A data brief on crystals of space group R3m: band gap and effective electron mass

We calculated the band gap and effective electron mass of 17 crystals of space group R3m with GLLB-SC, using GPAW. The results are summarized in the table. Before these calculations, all structures were relaxed with PBE.

```
crystal       band gap (eV)  electron mass (mₑ)
AlBAs2                  0.8               0.114
CdPbSe2                 2.1               0.300
Mg2PBr                  2.1               0.288
TiSnPb2O6               4.2               0.475
Zn3Be2Te3Se2            1.4               0.159
ZnPbTeSe                1.9               0.456
ZnSiN2                  1.7               0.250
SiSnC2                  1.9               0.330
SrTiSnPbO6              5.0               0.490
Ga2CS                   1.8               0.146
Sr2ClF3                10.7               0.541
BaTiO3                  4.6               1.600
K4BeAsP                 3.2               0.364
Sr2IBrCl2               7.7               0.383
KBrO3                   6.1               0.916
GaAlN2                  4.1               0.236
GaAlP2                  2.7               0.337
```

As a rule, the effective electron mass is larger where the band gap is larger, though the trend is not strict. One exception is GaAlN2. Its band gap of 4.1 eV is larger than the 1.9 eV of ZnPbTeSe, but its effective electron mass, 0.236 mₑ, is smaller than that of ZnPbTeSe, 0.456 mₑ.

Sr2IBrCl2 and BaTiO3 likewise depart from the pattern. The band gap is larger for Sr2IBrCl2 (7.7 eV) than for BaTiO3 (4.6 eV), whereas the effective electron mass is smaller for Sr2IBrCl2 (0.383 mₑ) than for BaTiO3 (1.600 mₑ). Of all entries, AlBAs2 shows the smallest effective electron mass, 0.114 mₑ, while BaTiO3 shows the largest, 1.600 mₑ. The mean effective electron mass is 0.870 mₑ among the 4 crystals that contain oxygen and 0.300 mₑ among those that do not.